## Calculated maximum gap near the Fermi level and change in volume per atom of magnesium-doped crystals

This table contains 13 magnesium-doped crystals together with their maximum gap near the Fermi level and change in volume per atom, each calculated with r2SCAN as implemented in the unnamed plane-wave code.

```
crystal      crystal structure                      defect  max. gap near the Fermi level (eV)  change in volume (%)
SiO2                    P3_221  Mg-doped, cell of 27 atoms                                 4.8                 9.278
ScAlGaInO6                  R3  Mg-doped, cell of 40 atoms                                 3.9                -0.401
ZnS                zinc blende  Mg-doped, cell of 32 atoms                                 2.8                 0.958
GaN                zinc blende  Mg-doped, cell of 32 atoms                                 2.3                 0.740
LaBi2IO4                P4/mmm  Mg-doped, cell of 32 atoms                                 2.1                 1.952
GaAlP2                    P3m1  Mg-doped, cell of 36 atoms                                 1.9                 0.895
Al4Ga2As3P3               P3m1  Mg-doped, cell of 48 atoms                                 1.5                 0.694
PbTe                 rock salt  Mg-doped, cell of 32 atoms                                 1.1                -1.354
Al2InSb3                    Cm  Mg-doped, cell of 24 atoms                                 1.1                 0.973
NbAu3Te4                 P-43m  Mg-doped, cell of 32 atoms                                 0.8                 1.419
PbS                  rock salt  Mg-doped, cell of 32 atoms                                 0.7                -1.913
Si3Ge                     P3m1  Mg-doped, cell of 36 atoms                                 0.4                 1.419
SiSn                      Imm2  Mg-doped, cell of 30 atoms                                 0.4                 1.598
```

The change in volume per atom ranges from -1.913 % for Mg-doped PbS to 9.278 % for Mg-doped SiO2. The data give no indication of a systematic dependence of the maximum gap near the Fermi level on the change in volume per atom. Averaged over the 3 crystals that contain silicon, the change in volume per atom is 4.098 %, while the other crystals give a mean of 0.396 %.